The table below lists the mean nearest-neighbour distance and density of 11 crystals that contain niobium, calculated with PBEsol in VASP.

```
crystal    structure  mean nearest-neighbour distance (Å)  density (g/cm³)
Ta4Nb2N3          Cm                                 2.14            13.36
Ta3Nb3In2       Pmm2                                 2.68            11.98
NbNiCu2        F-43m                                 2.55             9.07
Nb5MoN6        P-6m2                                 2.20             8.47
Nb7CrN8        P-3m1                                 2.17             8.20
NbMnN         I4_1md                                 2.00             7.89
Zr2NbN3          P-6                                 2.17             7.18
NbV4Si3       I4/mcm                                 2.44             5.91
LiNbO3           R3c                                 1.92             4.67
KNaNb2Se6       Pmm2                                 2.58             4.64
DyNbS4         I-4m2                                 2.46             4.54
```

Ta3Nb3In2 has the largest mean nearest-neighbour distance in the set, at 2.68 Å, while the smallest mean nearest-neighbour distance belongs to LiNbO3, at 1.92 Å. Set against the mean nearest-neighbour distance, the density of these crystals shows no evident trend. Although the mean nearest-neighbour distance of NbNiCu2 (2.55 Å) is close to that of KNaNb2Se6 (2.58 Å), their density differs clearly, at 9.07 g/cm³ and 4.64 g/cm³.